# Computed volume per atom, Young's modulus, transverse speed of sound and density for crystals of space group Pmm2 that contain platinum

For 8 crystals of space group Pmm2 that contain platinum, the table gives the volume per atom, Young's modulus, transverse speed of sound and density as calculated with PET-OMat-S in UPET 0.3.1.

| crystal | volume per atom (Å³) | Young's modulus (GPa) | transverse speed of sound (km/s) | density (g/cm³) |
|---|---|---|---|---|
| Co2NiPtSi4 | 12.3 | 164 | 2.73 | 8.18 |
| Ni4PtSi2Ge | 12.4 | 123 | 2.18 | 9.35 |
| Co4Ni2Cu5Pt | 11.7 | 166 | 2.46 | 10.22 |
| Fe4Ni2PdPt | 12.6 | 189 | 2.63 | 10.57 |
| Fe2Ni5Pt | 11.7 | 231 | 2.96 | 10.63 |
| AlCoNiPt | 12.7 | 193 | 2.56 | 11.08 |
| Ni2PtSi | 12.2 | 102 | 1.76 | 11.58 |
| FeCuAuPt | 14.5 | 147 | 1.93 | 14.65 |

Crystals with a higher Young's modulus tend to have a higher transverse speed of sound as well. A counterexample is AlCoNiPt, whose Young's modulus of 193 GPa is higher than the 164 GPa of Co2NiPtSi4, while its transverse speed of sound, 2.56 km/s, is lower than the 2.73 km/s found for Co2NiPtSi4. No crystal in the table exceeds the Young's modulus of Fe2Ni5Pt (231 GPa), and none falls below that of Ni2PtSi (102 GPa). Averaged over the 3 crystals that contain silicon, the Young's modulus is 130 GPa, against 185 GPa for the rest.